### Calculated density of states near the Fermi level and surface energy of films with (111) faces

The table below lists the calculated density of states near the Fermi level and surface energy of 15 films with (111) faces. All values were obtained with PBEsol in FLEUR.

```
crystal     crystal structure    film  DOS within 0.2 eV of the Fermi level (states/eV per atom)  surface energy (J/m²)
SrBi3(111)         Cu3Au type   8.6 Å                                                        0.6                  0.454
In(111)                   bcc   6.4 Å                                                        0.5                  0.462
YSn3(111)          Cu3Au type   8.1 Å                                                        0.5                  0.538
CaCd3(111)         Cu3Au type   7.9 Å                                                        0.5                  0.585
Al(111)                   fcc  20.9 Å                                                        0.4                  0.947
NiSi2(111)           fluorite  15.6 Å                                                        0.3                  1.223
Cu(111)                   fcc   8.2 Å                                                        0.3                  1.650
Fe3Ge(111)         Cu3Au type   8.3 Å                                                        0.7                  1.869
MnNi3(111)         Cu3Au type   4.0 Å                                                        1.2                  2.394
FeNi3(111)         Cu3Au type   6.0 Å                                                        0.9                  2.398
Co(111)                   fcc  10.0 Å                                                        1.1                  2.514
NbCo3(111)         Cu3Au type   8.3 Å                                                        1.6                  2.982
Fe(111)                   bcc   8.9 Å                                                        1.3                  3.236
Mo(111)                   bcc   5.4 Å                                                        1.3                  3.432
W(111)                  Pm-3n   8.4 Å                                                        0.9                  3.877
```

The density of states near the Fermi level and the surface energy largely move together, so a higher density of states near the Fermi level mostly comes with a higher surface energy. Compare SrBi3(111) with Cu(111). The density of states near the Fermi level is higher for SrBi3(111) (0.6 states/eV per atom against 0.3 states/eV per atom), but the surface energy of SrBi3(111) is lower (0.454 J/m² against 1.650 J/m²). Of all the entries, W(111) reaches the highest surface energy, 3.877 J/m², whereas SrBi3(111) shows the lowest, 0.454 J/m².